For 15 crystals that contain boron, the table gives the volume per atom and density. These values come from calculations with MACE-MPA-0, carried out in MACE 0.3.16.

| crystal | structure | volume per atom (Å³) | density (g/cm³) |
|---|---|---|---|
| AlB3N4 | P-43m | 7.1 | 3.398 |
| FeCoB2 | Pmn2_1 | 7.7 | 7.334 |
| Al2GaB3N6 | P3m1 | 8.4 | 3.942 |
| WB2 | P6/mmm | 8.8 | 12.992 |
| TaW2B6 | P6/mmm | 8.9 | 12.647 |
| TaMo2B6 | P6/mmm | 9.0 | 9.011 |
| Mn2Co21B6 | Fm-3m | 9.8 | 8.231 |
| AlInBN3 | P2_1 | 10.1 | 5.324 |
| AlGa4BN6 | P3m1 | 10.5 | 5.266 |
| YNi2B2C | I4/mmm | 10.8 | 6.126 |
| ThReB4 | Cmmm | 11.2 | 11.438 |
| Nb3B2 | P4/mbm | 12.8 | 7.785 |
| B2SbAs | R3m | 16.2 | 5.595 |
| GaBAs2 | R3m | 18.8 | 5.086 |
| InBAs2 | P-4m2 | 20.9 | 5.471 |

The highest density in the table belongs to WB2, at 12.992 g/cm³, and the lowest to AlB3N4, at 3.398 g/cm³. Between the volume per atom and the density there is no clear relation in this table. Mean atomic mass divided by volume per atom gives the density. Expressed in u and Å³, this quotient must be multiplied by 1.6605 to give g/cm³. Averaged over the 4 crystals that contain aluminium, the density comes to 4.482 g/cm³. For the remaining crystals the mean is 8.338 g/cm³.